# Comparison of crystals of space group C2 by mean nearest-neighbour distance, band gap, effective hole mass and effective electron mass

We calculate mean nearest-neighbour distance, band gap, effective hole mass and effective electron mass for 8 crystals of space group C2 with PBE, using the unnamed plane-wave code, and list them below.

| crystal | mean nearest-neighbour distance (Å) | band gap (eV) | hole mass (mₑ) | electron mass (mₑ) |
|---|---|---|---|---|
| Al3In2As5 | 2.5178 | 0.8 | 0.164 | 0.058 |
| YAl4GaN6 | 2.0232 | 2.9 | 0.558 | 0.288 |
| CdSi2SnO7 | 1.7312 | 2.6 | 1.894 | 0.358 |
| ScInGe2O7 | 1.8330 | 2.8 | 1.527 | 0.365 |
| YSc3AlGaN6 | 2.1157 | 1.0 | 0.488 | 0.411 |
| Si3Se2O4 | 1.7756 | 2.5 | 1.356 | 0.455 |
| LuB3O6 | 1.4599 | 5.1 | 2.538 | 0.612 |
| B3BiO6 | 1.4572 | 4.0 | 1.649 | 0.963 |

Of all entries, LuB3O6 has the largest band gap, 5.1 eV, and Al3In2As5 the smallest, 0.8 eV. Across the table, band gaps and mean nearest-neighbour distances mostly move in opposite directions. Exceptions exist, among them YAl4GaN6 and CdSi2SnO7. The band gap of YAl4GaN6 is larger (2.9 eV versus 2.6 eV), while its mean nearest-neighbour distance is larger (2.0232 Å versus 1.7312 Å). Splitting the table gives a mean band gap of 3.4 eV for the 5 crystals that contain oxygen and 1.6 eV for the rest.

Measured band gaps are usually larger than those calculated with PBE.